Bulk modulus and elastic constant C13 of crystals of three elements

Below are 13 crystals of three elements. For each, the bulk modulus and elastic constant C13 are given. The values come from PBEsol calculations in VASP.

| crystal | structure | bulk modulus (GPa) | C13 (GPa) |
|---|---|---|---|
| TiAlN2 | I-42d | 201.67 | 169.1 |
| LiYS2 | I-42d | 33.63 | 32.3 |
| Sr2CaBi2 | P-3m1 | 30.40 | 20.4 |
| TaWC | P3m1 | 302.16 | 198.1 |
| ScAgO2 | R-3m | 137.08 | 90.8 |
| Tl2CdTe4 | I-4 | 24.40 | 19.9 |
| LiBiCl6 | R-3 | 15.00 | 12.6 |
| Gd2SeO2 | P-3m1 | 115.16 | 73.9 |
| AlGa2Sb3 | I-4m2 | 52.53 | 38.4 |
| Lu3InN4 | P4/mmm | 190.42 | 101.9 |
| NbMoN2 | P-6m2 | 354.54 | 213.4 |
| Ca4As2O | I4/mmm | 61.64 | 30.1 |
| BaSnF6 | R-3m | 55.05 | 28.8 |

The elastic constant C13 ranges from 12.6 GPa for LiBiCl6 to 213.4 GPa for NbMoN2. In most cases a higher bulk modulus goes with a higher elastic constant C13. This is a tendency, not a law.

Compare Ca4As2O and AlGa2Sb3. The bulk modulus of Ca4As2O is higher: 61.64 GPa against 52.53 GPa. But its elastic constant C13 is lower: 30.1 GPa against 38.4 GPa. Of the crystals listed, 3 contain nitrogen. Mean elastic constant C13: 161.5 GPa. Mean for the remainder: 54.5 GPa.